# Crystals that contain sulfur: band gaps

The band gaps shown below were computed for 7 crystals that contain sulfur using r2SCAN+D3(BJ) in GPAW. The structures used here had previously been relaxed with PBEsol. The mean atomic mass listed in the table follows from the formula alone and was not computed.

| crystal | band gap (eV) | mean atomic mass (u) |
|---|---|---|
| ZnHg3TeSe2S (Pm) | 0.000 | 123 |
| ZnAg2SnS4 (I-42m) | 0.564 | 66 |
| Ba4S3O (Pm-3m) | 1.799 | 83 |
| CdZnS2 (P3m1) | 1.838 | 60 |
| Zn4Se3S (P-4m2) | 2.076 | 66 |
| Na5InSe2S2 (P2_1) | 2.302 | 45 |
| Li8Te3S (Pm-3m) | 2.826 | 39 |

A higher mean atomic mass generally goes along with a smaller band gap in this set. Among the departures from this tendency is Ba4S3O. Its mean atomic mass of 83 u exceeds the 66 u of ZnAg2SnS4, whereas its band gap (1.799 eV) is larger than the 0.564 eV found for ZnAg2SnS4. The largest band gap in the table belongs to Li8Te3S (2.826 eV), and the smallest to ZnHg3TeSe2S (0.000 eV). Calculations of this kind do not show whether all of these crystals can be made, and some of them exist only on paper.